Crystals of space group Fm-3m: minimum direct gap and effective hole mass

This table reports calculated minimum direct gap and effective hole mass for 6 crystals of space group Fm-3m. The calculations were made with PBE in SIESTA 5.4.2. I took the structures from an earlier relaxation with PBEsol.

```
crystal    minimum direct gap (eV)  hole mass (mₑ)
Ba2TaAlO6                      3.6             1.1
LaNbPb2O6                      1.7             0.5
LaNbSn2O6                      1.3             0.5
K2ScTlBr6                      2.8             0.6
TaPb2BiO6                      1.0             0.3
Sr2ZrPbO6                      2.6             1.3
```

As a tendency, the effective hole mass and the minimum direct gap rise together: the crystals whose effective hole mass is larger are mostly those whose minimum direct gap is larger. The tendency does not hold for Sr2ZrPbO6 and Ba2TaAlO6. The effective hole mass is 1.3 mₑ for Sr2ZrPbO6 and 1.1 mₑ for Ba2TaAlO6, so it is larger for Sr2ZrPbO6, whereas the minimum direct gap of Sr2ZrPbO6 (2.6 eV) is smaller than that of Ba2TaAlO6 (3.6 eV). The minimum direct gap ranges from 1.0 eV for TaPb2BiO6 to 3.6 eV for Ba2TaAlO6.